For 8 crystals of space group Pmn2_1 that contain germanium we calculated the density and lattice parameter a with LDA, using VASP 6.6.1. The results are collected in the table below. It should be borne in mind that the mean atomic mass is determined by the formula and not by the calculations.

| crystal | density (g/cm³) | a (Å) | mean atomic mass (u) |
|---|---|---|---|
| SiGe2 | 4.51 | 3.92 | 57.78 |
| TiGeO4 | 5.28 | 2.89 | 30.75 |
| SiGeO4 | 5.40 | 2.77 | 27.45 |
| GeSnO4 | 6.71 | 3.05 | 42.56 |
| Ni4SiGe3 | 7.99 | 3.37 | 60.09 |
| NiRuSiGe | 8.30 | 3.06 | 65.12 |
| Hf2Ni2SiGe | 11.19 | 3.76 | 95.85 |
| Pd2GePb | 11.49 | 3.54 | 123.17 |

Of the crystals considered, Pd2GePb has the highest density, at 11.49 g/cm³, whereas SiGe2, at 4.51 g/cm³, has the lowest. In general, the mean atomic mass tends to be higher where the density is higher.

The comparison of SiGeO4 with SiGe2 runs counter to this trend. Although SiGeO4 has the higher density of the two (5.40 g/cm³ against 4.51 g/cm³), its mean atomic mass is lower (27.45 u against 57.78 u). Since density is the mean atomic mass divided by the volume per atom, the larger volume per atom of SiGe2 (21.3 Å³, compared with 8.4 Å³ for SiGeO4) accounts for its lower density, even though its atoms are heavier. The 3 crystals that contain oxygen have a mean density of 5.80 g/cm³, compared with 8.70 g/cm³ for the remainder.